Calculations with AM05, run in Quantum ESPRESSO 7.5, supplied the ionisation energy and band gap of the 8 films with (11-20) faces collected in the table below. The crystal structures used here had previously been brought to equilibrium with PBE.

```
crystal	crystal structure	film	ionisation energy (eV)	band gap (eV)
GaInSb2(11-20)	R3m	11.4 Å	4.487	0.45
Si5Ge(11-20)	P3m1	7.8 Å, H-capped	4.617	1.17
NaBiTe2(11-20)	R-3m	4.5 Å	4.794	1.57
GaBPN(11-20)	R3m	9.6 Å	5.017	0.87
BeTe(11-20)	wurtzite	16.0 Å	5.161	2.16
InN(11-20)	wurtzite	9.0 Å	5.309	0.39
CdHg2S3(11-20)	P3m1	8.5 Å	5.678	0.95
Li2NbBiO6(11-20)	R-3	10.5 Å	7.071	0.80
```

Comparing the ionisation energy with the band gap reveals no obvious pattern among these crystals. At one end of the range stands Li2NbBiO6(11-20), whose ionisation energy of 7.071 eV is the highest here. At the other end is GaInSb2(11-20), with 4.487 eV.